The volume per atom, lattice parameter c and Fermi velocity of 12 crystals of space group Fmmm were calculated with PBE, using VASP, and are collected in the table.

| crystal | volume per atom (Å³) | c (Å) | mean Fermi velocity (×10⁵ m/s) |
|---|---|---|---|
| TaMo2 | 16.53 | 13.4632 | 7.3 |
| W2Mo | 16.05 | 13.4543 | 7.2 |
| Fe2Ru | 12.72 | 12.4436 | 3.3 |
| GeSn | 24.11 | 11.5235 | 8.8 |
| NbW2 | 16.67 | 13.7002 | 7.9 |
| FeMo2 | 14.42 | 12.8666 | 5.2 |
| Fe2Co | 11.49 | 12.0517 | 3.9 |
| TaW2 | 16.73 | 13.6307 | 7.5 |
| TiMo2 | 15.92 | 13.2741 | 4.5 |
| TiW2 | 16.18 | 13.5062 | 4.5 |
| TaNb2 | 18.17 | 14.0401 | 4.6 |
| Ta2Mo | 17.38 | 13.5870 | 5.5 |

At 8.8 ×10⁵ m/s, the Fermi velocity of GeSn is the highest in the table. That of Fe2Ru, 3.3 ×10⁵ m/s, is the lowest. There is a general tendency for the Fermi velocity to increase with the volume per atom. TaNb2 and TaMo2 go against this: TaNb2 has the larger volume per atom (18.17 Å³ against 16.53 Å³), yet its Fermi velocity is lower (4.6 ×10⁵ m/s against 7.3 ×10⁵ m/s). TiW2 and FeMo2 are a further exception. TiW2 has the larger volume per atom (16.18 Å³ against 14.42 Å³), yet its Fermi velocity of 4.5 ×10⁵ m/s is lower than that of FeMo2, which is 5.2 ×10⁵ m/s.